## Calculated lattice parameter b, band gap and mean nearest-neighbour distance for crystals of space group P2_12_12_1

All 8 crystals of space group P2_12_12_1 in the table were run through VASP with PBE to obtain their lattice parameter b, band gap and mean nearest-neighbour distance.

| crystal | b (Å) | band gap (eV) | mean nearest-neighbour distance (Å) |
|---|---|---|---|
| AlH3O3 | 5.156 | 5.7 | 1.1268 |
| AlH3Se3 | 6.981 | 1.7 | 1.6618 |
| TeO2 | 5.111 | 2.9 | 1.8992 |
| Cu3BiS3 | 7.719 | 0.7 | 2.3142 |
| PdPBr | 6.723 | 0.1 | 2.3265 |
| Rb2SnO2 | 7.650 | 2.2 | 2.3825 |
| PdAsBr | 6.368 | 0.0 | 2.4827 |
| Ag2Se | 7.082 | 0.0 | 2.6778 |

Looking down the mean nearest-neighbour distance column, the values run from 1.1268 Å for AlH3O3 to 2.6778 Å for Ag2Se. Sorting by band gap roughly reverses the order by mean nearest-neighbour distance, with a larger band gap usually meaning a smaller mean nearest-neighbour distance. Compared with Cu3BiS3, Rb2SnO2 has a larger band gap, 2.2 eV against 0.7 eV, and nevertheless a larger mean nearest-neighbour distance, 2.3825 Å against 2.3142 Å.